The table below lists the calculated elastic constant C44 and bulk modulus of 13 crystals of two elements. All values were obtained with r2SCAN+D3(BJ) in GPAW.

\begin{tabular}{lrr}
\hline
crystal & C44 (GPa) & bulk modulus (GPa) \\
\hline
HfTe2 (CdI2 type) & 13.7 & 27 \\
Li2S (antifluorite) & 37.5 & 44 \\
HgI2 (P4\_2/nmc) & 7.4 & 14 \\
ZrTe2 (CdI2 type) & 15.7 & 28 \\
TiS2 (CdI2 type) & 15.1 & 44 \\
TiSe2 (CdI2 type) & 15.9 & 39 \\
HgCl (I4/mmm) & 9.7 & 26 \\
TiTe2 (CdI2 type) & 18.4 & 34 \\
CdS (wurtzite) & 14.2 & 63 \\
AuI (P4\_2/ncm) & 8.5 & 17 \\
HfSe2 (CdI2 type) & 10.8 & 35 \\
TaS2 (CdI2 type) & 15.7 & 50 \\
ZnS (zinc blende) & 51.9 & 83 \\
\hline
\end{tabular}

There is a general tendency for the elastic constant C44 to be higher in crystals whose bulk modulus is higher. Not every pair follows the rule. For CdS the bulk modulus is 63 GPa and for TiTe2 it is 34 GPa, yet the elastic constant C44 of CdS (14.2 GPa) is lower than that of TiTe2 (18.4 GPa). The 5 crystals that contain sulfur have a mean bulk modulus of 57 GPa, the others one of 28 GPa. Each step down the group in the series TiS2 44 GPa, TiSe2 39 GPa, TiTe2 34 GPa brings a lower value of the bulk modulus.